## Films with (11-20) faces: ionisation energy and minimum direct gap

Calculations with LDA in VASP were carried out for 12 films with (11-20) faces. The table gives the resulting ionisation energy and minimum direct gap. All calculations start from geometries relaxed with PBEsol.

| crystal | crystal structure | film | ionisation energy (eV) | minimum direct gap (eV) |
|---|---|---|---|---|
| Al2AsP(11-20) | R3m | 9.9 Å | 5.7 | 1.2 |
| AlGaO3(11-20) | R-3 | 7.3 Å | 7.4 | 2.3 |
| Ga2SbAs(11-20) | R3m | 8.3 Å | 4.9 | 0.8 |
| CuH(11-20) | wurtzite | 5.7 Å | 4.6 | 1.5 |
| GeSnSeS(11-20) | R3m | 6.0 Å | 4.7 | 0.6 |
| Ge(11-20) | P6_3/mmc | 6.0 Å, H-capped | 5.1 | 2.2 |
| MgZnSe2(11-20) | P3m1 | 8.2 Å | 6.2 | 2.3 |
| K3Ag2Bi5S10(11-20) | – | 10 Å, Ag at the surface | 5.5 | 0.8 |
| AgInTe2(11-20) | P3m1 | 4.6 Å | 5.6 | 1.6 |
| ZnSiCS(11-20) | R3m | 9.9 Å | 5.2 | 1.2 |
| GeSnTeS(11-20) | R3m | 8.2 Å | 4.9 | 0.8 |
| AlIn2AsP2(11-20) | P3m1 | 4.1 Å | 5.7 | 1.9 |

The ionisation energy ranges from 4.6 eV for CuH(11-20) to 7.4 eV for AlGaO3(11-20). Crystals with a higher ionisation energy tend to have a larger minimum direct gap as well.

Al2AsP(11-20) and Ge(11-20) run against this tendency. Al2AsP(11-20) has the higher ionisation energy of the two (5.7 eV against 5.1 eV), yet its minimum direct gap is smaller (1.2 eV against 2.2 eV). Taking the 3 crystals that contain aluminium as a group gives a mean ionisation energy of 6.3 eV, compared with 5.2 eV for the rest of the table.